## Crystals that contain selenium: maximum atomic spin moment and band gap

Calculations with HSEsol in the unnamed code gave the maximum atomic spin moment and band gap shown here. The table contains 8 crystals that contain selenium. Atomic positions and cells were relaxed beforehand with PBEsol. The mean atomic mass is not a result of the calculations. It follows from the formula.

| crystal | structure | max. spin moment of an atom (μB) | band gap (eV) | mean atomic mass (u) |
|---|---|---|---|---|
| TaVSe5 | P2/m | 1.322 | 0.000 | 89.54 |
| Mn2TeSe | C222 | 4.250 | 2.272 | 79.11 |
| Cr2CdSe4 | spinel | 2.982 | 1.237 | 76.04 |
| NbV3Se8 | C2/m | 1.711 | 0.000 | 73.12 |
| VGaCu2Se4 | I-4 | 1.807 | 1.688 | 70.46 |
| CrNiSe2 | P-3m1 | 3.222 | 0.000 | 67.16 |
| MnSe | R-3m | 4.387 | 2.142 | 66.95 |
| VSe | Cmcm | 2.357 | 2.107 | 64.96 |

As a rule, a larger maximum atomic spin moment comes with a larger band gap. The trend is clear but not strict. Against the trend, the band gap of CrNiSe2 is smaller than that of VGaCu2Se4, at 0.000 eV against 1.688 eV. This holds although the maximum atomic spin moment of CrNiSe2 is larger, at 3.222 μB against 1.807 μB. The 4 crystals that contain vanadium have a mean maximum atomic spin moment of 1.799 μB. The other crystals have a mean of 3.710 μB. The maximum atomic spin moment ranges from 1.322 μB for TaVSe5 to 4.387 μB for MnSe.